Table of density of states near the Fermi level, outward shift of the neighbours and defect formation energy for a set of point defects in crystals that contain tin

Using the unnamed code with PBEsol, we computed the density of states near the Fermi level, outward shift of the neighbours and defect formation energy for a set of 12 point defects in crystals that contain tin, listed in the table that follows.

```
crystal      crystal structure                                                       defect  DOS within 0.4 eV of the Fermi level (states/eV per atom)  mean outward shift of neighbours (Å)  defect formation energy (eV)
Si2Ge3Sn                  P3m1            Sn-on-Si antisite (site 2 of 2), cell of 24 atoms                                                       0.09                                 0.152                         0.080
Ge2Sn                     P3m1            Ge-on-Sn antisite (site 2 of 2), cell of 24 atoms                                                       0.09                                -0.121                        -0.080
Si5Sn3                      P1  Si-on-Sn antisite (next to 1 Si and 3 Sn), cell of 32 atoms                                                       0.15                                -0.177                         0.150
Si4Ge3Sn4C5                 Pm            Ge-on-Si antisite (site 2 of 4), cell of 32 atoms                                                       0.16                                 0.082                         0.718
SiGeSn2                   P3m1  Sn-on-Ge antisite (next to 1 Si and 3 Sn), cell of 32 atoms                                                       0.16                                 0.116                         0.261
GeSnAsP                     Cm                           Sn-on-P antisite, cell of 36 atoms                                                       0.30                                 0.192                         0.372
CuPd2Sn                 P4/mmm                                 Cu vacancy, cell of 31 atoms                                                       0.37                                -0.011                         0.453
AuSn2                     Pbca                          Sn-on-Au antisite, cell of 24 atoms                                                       0.38                                 0.147                         0.555
Sn4As3                    R-3m                   Sn vacancy (3-fold site), cell of 27 atoms                                                       0.38                                 0.051                         1.093
TaSn2                   I4/mcm                          Sn-on-Ta antisite, cell of 24 atoms                                                       0.56                                 0.113                         0.380
EuSn3               Cu3Au type                   Sn vacancy (site 2 of 2), cell of 31 atoms                                                       1.21                                -0.033                         0.397
Zr3Sn                    Fm-3m                                 Sn vacancy, cell of 31 atoms                                                       1.30                                -0.194                         2.631
```

Crystals with a higher density of states near the Fermi level mostly have a higher defect formation energy as well, though the trend is not strict. Compare the Sn-on-Ta antisite in TaSn2 with the Ge-on-Si antisite in Si4Ge3Sn4C5: the density of states near the Fermi level is higher for the Sn-on-Ta antisite in TaSn2 (0.56 states/eV per atom against 0.16 states/eV per atom), while the defect formation energy is lower (0.380 eV against 0.718 eV). The highest defect formation energy belongs to the Sn vacancy in Zr3Sn and the lowest defect formation energy to the Ge-on-Sn antisite in Ge2Sn, with 2.631 eV and -0.080 eV respectively.